## Computed lattice parameter a and lattice parameter b of selected crystals of space group Pmc2_1 that contain germanium

We computed the lattice parameter a and lattice parameter b of 8 crystals of space group Pmc2_1 that contain germanium with LDA in SIESTA. The values are listed below. No calculation is needed for the mean atomic mass, which follows from the formula.

```json
[
  {"crystal": "CoNiSiGe", "mean atomic mass (u)": 54.59, "a (Å)": 3.2049, "b (Å)": 5.77},
  {"crystal": "VWGe4", "mean atomic mass (u)": 87.55, "a (Å)": 3.3767, "b (Å)": 8.49},
  {"crystal": "VMoGe4", "mean atomic mass (u)": 72.90, "a (Å)": 3.3793, "b (Å)": 8.49},
  {"crystal": "TaVGe4", "mean atomic mass (u)": 87.07, "a (Å)": 3.4157, "b (Å)": 8.64},
  {"crystal": "NiPtSiGe", "mean atomic mass (u)": 88.62, "a (Å)": 3.4967, "b (Å)": 5.88},
  {"crystal": "NiPtGe2", "mean atomic mass (u)": 99.76, "a (Å)": 3.5278, "b (Å)": 5.94},
  {"crystal": "PdPtSiGe", "mean atomic mass (u)": 100.55, "a (Å)": 3.5769, "b (Å)": 6.06},
  {"crystal": "PdPtGe2", "mean atomic mass (u)": 111.69, "a (Å)": 3.6232, "b (Å)": 6.11}
]
```

Looking down the table, one sees that the lattice parameter a mostly follows the mean atomic mass: crystals with a higher mean atomic mass usually have a larger lattice parameter a. VWGe4 is an exception to this trend: its mean atomic mass is higher than that of VMoGe4 (87.55 u against 72.90 u), yet its lattice parameter a is smaller (3.3767 Å against 3.3793 Å).